What follows are the calculated band gaps of 7 crystals of space group P2_1/c that contain oxygen. The method was LDA, and the program was GPAW. No calculation was needed for the mean atomic mass. The chemical formula fixes it.

```
crystal    mean atomic mass (u)  band gap (eV)
Ca2HfSnO6                  47.3          4.315
ZrO2                       41.1          3.590
WAs2O7                     44.6          2.619
La2HfPbO6                  76.0          2.602
SnAs2O7                    38.1          2.025
MnHO2                      22.0          0.000
AgO                        61.9          0.000
```

By band gap, WAs2O7 and La2HfPbO6 are close to twins, at 2.619 eV and 2.602 eV. By mean atomic mass, they are clearly apart, at 44.6 u and 76.0 u. Knowing the band gap of a crystal here says little about its mean atomic mass.

Measured band gaps are usually larger than those that LDA predicts.